Crystals that contain iron, with calculated density and mean nearest-neighbour distance

The table below gives density and mean nearest-neighbour distance for 14 crystals that contain iron, calculated with CHGNet 0.3.0 using the chgnet package. No calculation went into the mean atomic mass. It is derived from the formula of each crystal.

```
crystal	density (g/cm³)	mean nearest-neighbour distance (Å)	mean atomic mass (u)
MnFeNi2 (I-4m2)	8.34	2.515	57
FeGe (P6/mmm)	7.40	2.455	64
Ca2NbFeO6 (P4/mmm)	4.25	2.106	32
SrCaFeBiO6 (F-43m)	5.94	2.181	49
FeN (rock salt)	6.88	2.035	35
Na2MnFeF6 (C2/m)	3.55	2.156	27
FeCu (R-3m)	8.44	2.537	60
FeTe (NiAs type)	8.28	2.614	92
La3Al2FeO9 (P4/mmm)	6.47	2.065	45
FeCoSi (P-3m1)	7.28	2.346	48
FeCo2Pt (P2/m)	12.47	2.573	92
MnFeTe2 (P-3m1)	7.69	2.679	91
ZnFeNiO4 (Imma)	5.41	1.972	35
FeNi4 (C2/m)	8.90	2.465	58
```

The mean nearest-neighbour distance ranges from 1.972 Å for ZnFeNiO4 to 2.679 Å for MnFeTe2. Across the table, a larger mean nearest-neighbour distance tends to go with a higher mean atomic mass. Na2MnFeF6 and FeN are an example where the tendency fails: the mean nearest-neighbour distance of Na2MnFeF6 is larger (2.156 Å against 2.035 Å), and still its mean atomic mass, 27 u, is lower than the 35 u found for FeN. Likewise, the mean nearest-neighbour distance of MnFeNi2 (2.515 Å) is larger than the mean nearest-neighbour distance of FeGe (2.455 Å), whereas the mean atomic mass of MnFeNi2 (57 u) is lower than that of FeGe (64 u).

Whether all of these crystals can be made is not something these calculations show. A few of them exist only on paper.